## Films with (001) faces that contain oxygen: calculated electron affinity, ionisation energy and minimum direct gap

For 15 films with (001) faces that contain oxygen, the electron affinity, ionisation energy and minimum direct gap were calculated with SCAN in VASP and are given in the table. Structure relaxation had been done separately with PBE.

```
crystal         crystal structure                    film  electron affinity (eV)  ionisation energy (eV)  minimum direct gap (eV)
Hf2Ge3O10(001)                  –  7 Å, Hf at the surface                    2.24                    4.11                      1.9
Mg2ZnO3(001)                 Immm                  18.1 Å                    2.68                    4.60                      1.9
MgO(001)                rock salt                  17.0 Å                    1.29                    5.51                      4.2
ZrO2(001)                I4_1/amd                  13.5 Å                    2.61                    6.19                      3.7
PbCO3(001)                   Pnma                  17.1 Å                    2.64                    6.30                      3.7
Si5Se2O8(001)                   –  9 Å, Se at the surface                    3.97                    6.76                      2.8
ZrHfO4(001)                P2_1/c                  10.8 Å                    2.82                    6.85                      4.0
Ga2Ge2O7(001)                C2/c                   4.6 Å                    4.11                    7.25                      3.2
TiO2(001)                    Pbcn                   4.9 Å                    4.50                    7.37                      2.9
Si5S2O8(001)                    –   9 Å, S at the surface                    4.12                    7.38                      3.3
GeO2(001)                       –  7 Å, Ge at the surface                    6.68                    7.51                      0.8
SiGeO4(001)                P2_1/c                   9.4 Å                    4.40                    7.55                      3.2
CaWO4(001)                 I4_1/a                   5.8 Å                    3.26                    7.91                      4.6
Si2Ge3O10(001)                  –  7 Å, Si at the surface                    7.00                    7.98                      1.0
SiO2(001)                       –   9 Å, O at the surface                    4.49                    8.49                      4.0
```

Among these crystals, the electron affinity is largest for Si2Ge3O10(001) (7.00 eV) and smallest for MgO(001) (1.29 eV). A higher ionisation energy mostly goes with a larger electron affinity in this table. CaWO4(001) has a higher ionisation energy than TiO2(001), 7.91 eV against 7.37 eV. Its electron affinity is nevertheless smaller, 3.26 eV against 4.50 eV. Although CaWO4(001) and Si2Ge3O10(001) are close in ionisation energy (7.91 eV against 7.98 eV), their electron affinities are 3.26 eV and 7.00 eV. The 5 crystals that contain germanium have a mean electron affinity of 4.89 eV. The others have a mean electron affinity of 3.24 eV.